For each of 10 crystals of the Cu3Au type, the longitudinal speed of sound and mean nearest-neighbour distance were calculated using EAM as implemented in LAMMPS 22 Jul 2025, and the results are collected in the following table.

```
crystal  longitudinal speed of sound (km/s)  mean nearest-neighbour distance (Å)
Au3Pd                                 3.517                                 2.85
CuAg3                                 4.057                                 2.82
FePd3                                 4.977                                 2.71
CoAg3                                 4.304                                 2.81
PdPt3                                 4.378                                 2.76
Al3Cu                                 6.383                                 2.80
Cu3Pd                                 4.123                                 2.62
Ag3Pd                                 3.837                                 2.85
Ag3Pt                                 3.849                                 2.82
NiCu3                                 4.900                                 2.54
```

In most cases, a crystal whose longitudinal speed of sound is higher has a mean nearest-neighbour distance that is smaller. A comparison of Al3Cu and Cu3Pd runs against this tendency. Al3Cu has the higher longitudinal speed of sound of the two (6.383 km/s against 4.123 km/s), while its mean nearest-neighbour distance (2.80 Å) is larger than that of Cu3Pd (2.62 Å).